For 8 crystals that contain tellurium, density of states near the Fermi level, formation energy and volume per atom were calculated with PBEsol using the unnamed plane-wave code. The results are given below. Whether each of these crystals can actually be made is not established by calculations of this kind, and some are known only on paper.

| crystal | DOS within 0.2 eV of the Fermi level (states/eV per atom) | formation energy (eV/atom) | volume per atom (Å³) |
|---|---|---|---|
| TiTe (NiAs type) | 0.63 | -0.69 | 20.377 |
| TiSnTe (P3m1) | 0.62 | -0.34 | 22.837 |
| La2NiSiTe6 (P4/mmm) | 0.55 | -0.54 | 27.520 |
| Hg3SnTe2S2 (P4/mmm) | 0.38 | -0.12 | 24.801 |
| BaTiTeO2 (I4mm) | 0.30 | -2.20 | 18.559 |
| Cu2HgPbTe4 (I-42m) | 0.30 | -0.06 | 30.269 |
| HfTe (WC type) | 0.12 | -0.75 | 22.675 |
| K2TiTeO6 (Amm2) | 0.10 | -1.89 | 12.338 |

Of all entries, Cu2HgPbTe4 shows the highest formation energy (-0.06 eV/atom) and BaTiTeO2 the lowest (-2.20 eV/atom). Crystals with a higher formation energy tend to have a larger volume per atom as well. Compared with HfTe, TiTe has a higher formation energy (-0.69 eV/atom against -0.75 eV/atom) but a smaller volume per atom (20.377 Å³ against 22.675 Å³), contrary to the tendency. The 4 crystals that contain titanium have a mean formation energy of -1.28 eV/atom. For the others the mean is -0.37 eV/atom.